**Computed volume per atom and effective hole mass for crystals of space group Pm**

We computed the volume per atom and effective hole mass of 8 crystals of space group Pm at the rev-vdW-DF2 level in VASP 6.6.1, and the table gathers the values. Unlike the calculated values, the mean atomic mass comes from the formula rather than from the calculations.

```
crystal      mean atomic mass (u)  volume per atom (Å³)  hole mass (mₑ)
Ge3SnTe2Se2                  93.7                 26.75           0.433
MoSeS                        69.0                 19.19           0.886
WSiP2O8                      33.5                 12.49           1.214
WMo3TeSe3S4                  80.4                 19.87           1.002
WSiSb2O8                     48.6                 15.58           1.630
WSiAs2O8                     40.8                 14.76           1.704
Ge7SnSe5S3                   69.9                 22.94           0.383
Ge8TeSe5S2                   73.0                 23.59           0.409
```

Looking at the effective hole mass, the largest value belongs to WSiAs2O8 (1.704 mₑ) and the smallest to Ge7SnSe5S3 (0.383 mₑ). The effective hole mass and the volume per atom largely run against each other here: a larger effective hole mass usually comes with a smaller volume per atom. One departure concerns Ge3SnTe2Se2 and Ge7SnSe5S3. With 0.433 mₑ, Ge3SnTe2Se2 has a larger effective hole mass than Ge7SnSe5S3 with 0.383 mₑ, but its volume per atom is larger: 26.75 Å³ compared with 22.94 Å³. In the series WSiP2O8 1.214 mₑ, WSiAs2O8 1.704 mₑ, WSiSb2O8 1.630 mₑ, where only one element changes down its group, the effective hole mass neither rises nor falls consistently. The 5 crystals that contain selenium have a mean effective hole mass of 0.623 mₑ, compared with 1.516 mₑ for the rest.